**Calculated mean nearest-neighbour distance and density of crystals of space group P422**

For 10 crystals of space group P422, the mean nearest-neighbour distance and density were calculated with PBEsol, using VASP, and are listed below. The mean atomic mass requires no calculation. It is fixed by the formula.

```
crystal,mean nearest-neighbour distance (Å),density (g/cm³),mean atomic mass (u)
In8Ni2AgAu,2.78,9.371,111.73
In8NiCuAg2,2.78,8.619,104.71
HfWTe8,2.84,7.983,138.31
ZrWTe8,2.84,7.454,129.59
TiWTe8,2.82,7.428,125.25
Cr8BC3,2.11,7.280,38.57
WGeTe8,2.84,6.875,127.73
WSnTe8,2.85,6.760,132.33
TiAl8CoCu2,2.50,4.150,37.48
TiAl8NiCu2,2.51,4.120,37.46
```

The mean nearest-neighbour distance is largest for WSnTe8, at 2.85 Å, and smallest for Cr8BC3, at 2.11 Å. Across the table, the mean nearest-neighbour distance mostly increases with the mean atomic mass. Cr8BC3 and TiAl8NiCu2 depart from this tendency. The mean atomic mass of Cr8BC3 is higher (38.57 u against 37.46 u), but its mean nearest-neighbour distance is smaller (2.11 Å against 2.51 Å).

Not all of these crystals are necessarily possible to make. Calculations of this type cannot decide that, and some exist only on paper.